Using PBEsol calculations run in the unnamed code, the Drude plasma energy, mean nearest-neighbour distance and formation energy were determined for 6 crystals that contain zirconium. The results are shown below.

```
crystal   structure  Drude plasma energy (eV)  mean nearest-neighbour distance (Å)  formation energy (eV/atom)
Zr3CN2        P-3m1                       7.2                                 2.28                       -1.63
ZrNi2Si2     I4/mmm                       5.2                                 2.37                       -0.90
Sc2ZrN3       P-3m1                       5.0                                 2.24                       -2.07
ZrTi2C         Cmmm                       4.0                                 2.14                       -0.46
ZrTi2O         Cmmm                       3.7                                 2.13                       -1.52
ZrTi2N         Cmmm                       3.6                                 2.10                       -1.11
```

The mean nearest-neighbour distance and the Drude plasma energy broadly rise together. Where the mean nearest-neighbour distance is larger, the Drude plasma energy is usually higher too. A counterexample is provided by ZrNi2Si2, whose mean nearest-neighbour distance of 2.37 Å is larger than the 2.28 Å of Zr3CN2, while its Drude plasma energy of 5.2 eV is lower than that of Zr3CN2, which is 7.2 eV.

The two ends of the range in Drude plasma energy are marked by Zr3CN2, with 7.2 eV, and by ZrTi2N, with 3.6 eV. Separating the table into the 3 crystals that contain titanium and the rest gives mean values of the Drude plasma energy of 3.8 eV and 5.8 eV respectively.